# Films with (0001) faces: band gap and ionisation energy

For 17 films with (0001) faces, the table gives the band gap and ionisation energy as calculated with HSE06@PBE in GPAW. The structures were relaxed beforehand with PBE, a different method.

| crystal | crystal structure | film | band gap (eV) | ionisation energy (eV) |
|---|---|---|---|---|
| CaMg2Sb2(0001) | P-3m1 | 7.6 Å | 2.23 | 4.4 |
| SrCd2P2(0001) | P-3m1 | 22.0 Å | 1.38 | 4.6 |
| Y2O3(0001) | R-3c | 15.2 Å | 3.74 | 4.7 |
| GaP(0001) | R-3m | 6.4 Å | 2.51 | 5.3 |
| Rh2O3(0001) | R-3c | 9.3 Å | 1.65 | 6.0 |
| In2Rh4S9(0001) | – | 8 Å, In at the surface | 2.01 | 6.1 |
| AlN(0001) | P6_3/mmc | 10.4 Å | 4.45 | 6.2 |
| Ge15As2N18(0001) | – | 8 Å, As at the surface | 2.02 | 6.4 |
| MgSiO3(0001) | R-3 | 18.3 Å | 5.62 | 6.5 |
| Si3N4(0001) | P6_3/m | 7.3 Å | 3.27 | 6.7 |
| MgGeO3(0001) | R-3 | 13.9 Å | 5.33 | 7.1 |
| In2S3(0001) | R-3c | 11.9 Å | 1.70 | 7.4 |
| MgSnO3(0001) | R-3 | 19.0 Å | 4.33 | 7.4 |
| Al2O3(0001) | R-3c | 8.7 Å | 6.37 | 7.9 |
| AlGaO3(0001) | – | 9 Å, Ga at the surface | 5.23 | 7.9 |
| LiTaO3(0001) | R-3 | 19.3 Å | 6.29 | 7.9 |
| SiO2(0001) | P3_121 | 7.4 Å | 5.32 | 9.8 |

In most cases, a crystal with a higher ionisation energy also has a larger band gap. Not all crystals follow this. In2S3(0001) has a higher ionisation energy than Y2O3(0001) (7.4 eV against 4.7 eV) but a smaller band gap (1.70 eV against 3.74 eV). Compare In2Rh4S9(0001) and AlN(0001): nearly equal ionisation energy (6.1 eV, 6.2 eV), clearly different band gap (2.01 eV, 4.45 eV). The ionisation energy ranges from 4.4 eV for CaMg2Sb2(0001) to 9.8 eV for SiO2(0001). Averaged over the 9 crystals that contain oxygen, the ionisation energy is 7.2 eV. For the others it is 5.9 eV.